# Crystals of space group I4_1/amd: mean nearest-neighbour distance and formation energy

This brief covers 9 crystals of space group I4_1/amd. For each, it gives mean nearest-neighbour distance and formation energy. The values come from r2SCAN calculations run in VASP 6.6.1.

| crystal | mean nearest-neighbour distance (Å) | formation energy (eV/atom) |
|---|---|---|
| SrGa2 | 2.824 | -0.555 |
| LiSbS2 | 2.706 | -0.769 |
| LiScSe2 | 2.694 | -1.811 |
| Al2Ir | 2.584 | -0.633 |
| LiLuO2 | 2.196 | -3.219 |
| TaO2 | 2.008 | -2.800 |
| HfTiO4 | 1.848 | -3.527 |
| MgCrO4 | 1.724 | -2.154 |
| NbBO4 | 1.571 | -2.746 |

The highest formation energy belongs to SrGa2, at -0.555 eV/atom. The lowest belongs to HfTiO4, at -3.527 eV/atom. The trend is positive. A larger mean nearest-neighbour distance usually comes with a higher formation energy. Compare LiLuO2 with MgCrO4. The mean nearest-neighbour distance of LiLuO2 is larger, at 2.196 Å against 1.724 Å. The formation energy of LiLuO2 is lower, at -3.219 eV/atom against -2.154 eV/atom. This breaks the trend. A mean formation energy of -2.889 eV/atom holds for the 5 crystals that contain oxygen. The remaining ones average -0.942 eV/atom.